I've put the band gap and formation energy of 6 crystals of space group Pm that contain tin into the table below. The figures come from PBEsol calculations run in VASP. The mean atomic mass follows from the formula alone and needs no calculation of this kind.

| crystal | band gap (eV) | formation energy (eV/atom) | mean atomic mass (u) |
|---|---|---|---|
| CrSnO5 | 0.484 | -1.44 | 35.8 |
| Si5SnN8 | 2.954 | -0.93 | 26.5 |
| BaSnC2S2N2Cl2 | 2.484 | -0.66 | 44.3 |
| InAg3Au2Sn2 | 0.000 | -0.09 | 133.7 |
| SiGe6Sn | 0.000 | 0.06 | 72.8 |
| Si7GeSn4 | 0.172 | 0.11 | 62.0 |

In most cases a larger band gap goes with a lower mean atomic mass, although there are exceptions. BaSnC2S2N2Cl2 goes against this: its band gap is larger than that of CrSnO5 (2.484 eV against 0.484 eV), yet its mean atomic mass is higher (44.3 u against 35.8 u).